For 7 crystals that contain caesium, I give the band gaps below. These are calculated values, obtained with WC as implemented in FLEUR. The crystal structures were relaxed beforehand with r2SCAN. Unlike the other columns, the mean atomic mass follows from the formula alone.

```
crystal	band gap (eV)	mean atomic mass (u)
CsCaF3 (cubic perovskite)	6.998	46
Cs2GeF6 (Fm-3m)	6.447	50
CsH (CsCl type)	2.476	67
Cs3AgO (P6_3/mmc)	1.451	105
Cs2PtI6 (Fm-3m)	0.524	136
CsPbI3 (cubic perovskite)	1.334	144
CsBi2 (cubic Laves)	0.000	184
```

CsCaF3 has the largest band gap here (6.998 eV), while CsBi2 has the smallest (0.000 eV). I see a tendency for a larger band gap to go with a lower mean atomic mass. It is not without exceptions. I note an exception in CsPbI3 and Cs2PtI6. The band gap is 1.334 eV for CsPbI3 and 0.524 eV for Cs2PtI6, and the mean atomic mass is 144 u and 136 u, so the mean atomic mass of CsPbI3 is higher. As is usual for WC, the calculated band gaps are likely smaller than measured values.